Crystals that contain iron: net spin moment per atom and Fermi velocity

Each of the 8 crystals that contain iron in the table was calculated with rev-vdW-DF2 using VASP, and the columns give their net spin moment per atom and Fermi velocity.

| crystal | net moment per atom (μB) | mean Fermi velocity (×10⁵ m/s) |
|---|---|---|
| FeCl2 (fluorite) | 1.3 | 0.43 |
| FeCl2 (R-3m) | 1.3 | 1.50 |
| FeCo3 (Pmm2) | 1.8 | 2.18 |
| FeTe2 (CdI2 type) | 0.4 | 2.55 |
| FeNiTeSe (Pmm2) | 0.4 | 2.59 |
| InFePBr (P4mm) | 0.5 | 2.69 |
| MnFeTe2 (P-4m2) | 1.0 | 3.76 |
| FeSe (zinc blende) | 0.3 | 4.06 |

As a rule, though not always, a crystal with a higher Fermi velocity has a smaller net spin moment per atom. An exception is found in MnFeTe2 and FeTe2, where the crystal with the higher Fermi velocity, MnFeTe2 (3.76 ×10⁵ m/s against 2.55 ×10⁵ m/s), has the larger net spin moment per atom, 1.0 μB against 0.4 μB.